For 10 crystals of four elements we calculated the formation energy, maximum atomic spin moment and density with PBEsol in the unnamed plane-wave code. The values are set out in the following table. Mean atomic masses are taken from the formulae rather than from the calculations.

```
crystal	structure	formation energy (eV/atom)	mean atomic mass (u)	max. spin moment of an atom (μB)	density (g/cm³)
Lu2WMoO8	Immm	-2.6366	63.1	0.876	8.41
Sr2AlFeO6	P4/mmm	-2.4452	35.4	2.272	5.46
TiVW2O8	Cm	-2.3234	49.5	0.671	6.86
Mg2CdCo3O6	R3	-1.2991	36.2	2.335	4.95
Ca2CrHgS4	P4/mmm	-1.0254	57.6	2.710	3.75
Tl4MoPbCl12	R-3m	-0.9376	85.9	1.063	5.37
ScMnNi2P2	Pmc2_1	-0.9054	46.5	2.930	6.22
V4Fe7RhSi4	P-43m	-0.5505	50.6	0.798	7.60
Mn2GaCo4Ge	R-3m	-0.2646	61.0	2.723	9.03
CdCoTeSe	Cm	-0.1014	94.5	1.542	6.15
```

- At the top of the range for density is Mn2GaCo4Ge, with 9.03 g/cm³. At the bottom is Ca2CrHgS4, with 3.75 g/cm³.
- For this set of crystals, knowing the maximum atomic spin moment gives little guide to the density.
- A similar maximum atomic spin moment does not guarantee a similar density. Ca2CrHgS4 (2.710 μB) and Mn2GaCo4Ge (2.723 μB) have densities of 3.75 g/cm³ and 9.03 g/cm³ respectively.